A computational survey of band gap and mean nearest-neighbour distance in sheets that contain lead

The table gives the band gap and mean nearest-neighbour distance of 13 sheets that contain lead, all of which I computed at the PBE+D3(BJ) level using GPAW.

| crystal | form | band gap (eV) | mean nearest-neighbour distance (Å) |
|---|---|---|---|
| SnPbBr6 | single layer | 1.8 | 2.693 |
| K2Pb3C3O9F2 | 2 layers | 3.1 | 1.712 |
| ZnPbTe2 | single layer | 1.4 | 2.760 |
| CdPbI4 | 2 layers | 2.2 | 3.060 |
| ZrPbPBr | 2 layers | 0.0 | 2.659 |
| SiPbAs2 | 2 layers | 0.0 | 2.462 |
| PbI2 | turned 180°, I over I | 2.4 | 3.241 |
| Al2GePbI2 | single layer | 0.0 | 2.834 |
| CdPbTe2 | 2 layers | 0.8 | 2.886 |
| Tl2GePbTe2 | turned 180°, Te over Tl | 0.0 | 2.814 |
| TiPbBr6 | single layer | 1.5 | 2.590 |
| ZrPbS2F2 | 2 layers | 0.0 | 2.427 |
| TaPbPCl | 3 layers | 0.0 | 2.540 |

No consistent trend links the band gap to the mean nearest-neighbour distance among these crystals. In terms of mean nearest-neighbour distance, PbI2 (3.241 Å) and K2Pb3C3O9F2 (1.712 Å) mark the two ends of the set.